### Computed density and mean nearest-neighbour distance of crystals of three elements

Below are LDA values of density and mean nearest-neighbour distance for 6 crystals of three elements, obtained with SIESTA. Unlike the other columns, the mean atomic mass is fixed by the formula alone. With LDA, volumes usually come out slightly small and densities slightly high compared with measurement.

| crystal | structure | density (g/cm³) | mean nearest-neighbour distance (Å) | mean atomic mass (u) |
|---|---|---|---|---|
| ReTeS | R3m | 9.7 | 2.495 | 115.29 |
| GePb3C2 | P3m1 | 8.8 | 2.365 | 119.71 |
| YScCu2 | P4/mmm | 6.2 | 2.826 | 65.24 |
| CoNi3Si8 | P4/mmm | 5.1 | 2.292 | 38.31 |
| Sc3InN4 | P-43m | 4.5 | 2.087 | 38.21 |
| Si6GeC5 | P31m | 3.6 | 1.930 | 25.10 |

YScCu2 has the largest mean nearest-neighbour distance (2.826 Å), Si6GeC5 the smallest (1.930 Å). Mean nearest-neighbour distance and density tend to increase together across the table. Counter to this, the density of YScCu2 (6.2 g/cm³) is lower than that of ReTeS (9.7 g/cm³), although YScCu2 has the larger mean nearest-neighbour distance (2.826 Å against 2.495 Å).